### Table of Fermi velocity, lattice parameter a and density for a set of crystals of the Cu3Au type that contain cadmium

This table brings together the Fermi velocity, lattice parameter a and density of 7 crystals of the Cu3Au type that contain cadmium. The numbers come from calculations with PBE in VASP.

```
crystal  mean Fermi velocity (×10⁵ m/s)  a (Å)  density (g/cm³)
InCd3                             12.90   4.58            7.806
Zr3Cd                              2.71   4.46            7.223
MgCd3                             11.91   4.46            6.787
ZrCd3                              3.90   4.43            8.199
NbCd3                              4.59   4.31            8.909
TaCd3                              5.11   4.30           10.829
Cd3Mo                              2.56   4.25            9.375
```

At the top of the range, the lattice parameter a of InCd3 is largest, at 4.58 Å. At the bottom sits Cd3Mo, with 4.25 Å. Sorting the table by density shows that the lattice parameter a mostly goes the other way, so a higher density tends to go with a smaller lattice parameter a. An exception to this trend shows up with InCd3 and MgCd3. Although InCd3 has the higher density of the two (7.806 g/cm³ against 6.787 g/cm³), its lattice parameter a is larger, at 4.58 Å against 4.46 Å.